Listed below are 8 point defects in crystals that contain titanium together with their maximum gap near the Fermi level and change in volume per atom, as calculated with PBEsol in VASP.

```
crystal	crystal structure	defect	max. gap near the Fermi level (eV)	change in volume (%)
PbTiO3	P4mm	16.7% Ga	1.103	1.72
Ba4Zr2HfTiO12	I4mm	8.33% N	1.758	1.63
TiO2	P4_2/mnm	W-doped, cell of 24 atoms	1.862	1.52
BaSrHfTiO6	I-4	Ta-doped, cell of 40 atoms	2.678	1.30
Zr2HfTiO8	C222	4.17% N	1.987	0.47
Hf3TiO8	I-42m	Zr-doped, cell of 24 atoms	3.369	0.42
ZrHfTi2O8	Imm2	16.7% Al	2.372	-0.68
Sr2ZrTiO6	I4/m	Nb-doped, cell of 40 atoms	2.579	-0.72
```

There is a general tendency for the change in volume per atom to be smaller where the maximum gap near the Fermi level is larger. Compare Ta-doped BaSrHfTiO6 with ZrHfTi2O8 with 16.7% Al. Although Ta-doped BaSrHfTiO6 has the larger maximum gap near the Fermi level (2.678 eV versus 2.372 eV), its change in volume per atom of 1.30 % is larger than that of ZrHfTi2O8 with 16.7% Al, which is −0.68 %. A further exception involves Zr-doped Hf3TiO8 and Nb-doped Sr2ZrTiO6: Zr-doped Hf3TiO8 has the larger maximum gap near the Fermi level (3.369 eV against 2.579 eV), yet its change in volume per atom is larger than that of Nb-doped Sr2ZrTiO6 (0.42 % against −0.72 %).